I calculated the density of states near the Fermi level, volume per atom and density of 7 crystals of space group R3m that contain tin with WC, using SIESTA 5.4.2, and the values are collected in the table below.

```
crystal     DOS within 0.2 eV of the Fermi level (states/eV per atom)  volume per atom (Å³)  density (g/cm³)
Ni3Cu3Sn2                                                        0.46                  13.3            9.401
GeSn2C                                                           0.18                  22.5            5.938
NiCu4AgSn2                                                       0.31                  14.4            9.484
Ag3Pd3Sn2                                                        0.33                  17.0           10.767
SiGe6Sn                                                          0.03                  24.5            4.931
Si4Ge2SnC3                                                       0.12                  15.5            4.407
ZnSnTeC                                                          0.14                  21.8            6.159
```

I see a general trend: a larger volume per atom usually comes with a lower density of states near the Fermi level. GeSn2C and Si4Ge2SnC3 don't fit the trend. Although GeSn2C has the larger volume per atom (22.5 Å³ versus 15.5 Å³), its density of states near the Fermi level is higher: 0.18 states/eV per atom against 0.12 states/eV per atom. Split by whether they contain germanium, the crystals give mean volumes per atom of 20.8 Å³ (those 3) and 16.6 Å³ (the rest). The spread in volume per atom is set by SiGe6Sn, at 24.5 Å³, and Ni3Cu3Sn2, at 13.3 Å³.